## Computed Young's modulus, transverse speed of sound and bulk modulus of crystals of four elements

This table gives calculated values of the Young's modulus, transverse speed of sound and bulk modulus for 11 crystals of four elements. All values come from SevenNet-l3i5 calculations run in SevenNet.

```
crystal             Young's modulus (GPa)  transverse speed of sound (km/s)  bulk modulus (GPa)
Sr4Li4AlSn3 (P3m1)                     36                               2.0                26.4
Na8NbGaO8 (C2/m)                       37                               2.2                41.4
La2YAu3O6 (C2/m)                       56                               1.6               102.0
In4SbAsP2 (Pmm2)                       61                               2.2                46.8
Zr4Ti4Ag3Au (I4mm)                     87                               2.0               113.6
Ga4In4As3P5 (Cm)                       87                               2.7                59.0
Al4CoNi2Cu (Pmmm)                     122                               2.7               158.1
HfZnIn2O6 (R-3)                       139                               2.7               131.4
MnFe2Pd5Pt4 (Pmmm)                    203                               2.4               183.8
NaLiAl2O4 (C2/m)                      215                               5.1               136.4
TiSi2SnO8 (I-4m2)                     217                               4.2               216.6
```

The bulk modulus ranges from 26.4 GPa for Sr4Li4AlSn3 to 216.6 GPa for TiSi2SnO8. Crystals with a higher Young's modulus tend to have a higher bulk modulus as well.

Not every pair fits. Take In4SbAsP2 (Young's modulus 61 GPa, bulk modulus 46.8 GPa) and La2YAu3O6 (Young's modulus 56 GPa, bulk modulus 102.0 GPa): In4SbAsP2 has the higher Young's modulus, yet its bulk modulus is lower. A close Young's modulus does not mean a close bulk modulus. For NaLiAl2O4, the Young's modulus is 215 GPa and the bulk modulus 136.4 GPa, for TiSi2SnO8 the Young's modulus is 217 GPa and the bulk modulus 216.6 GPa.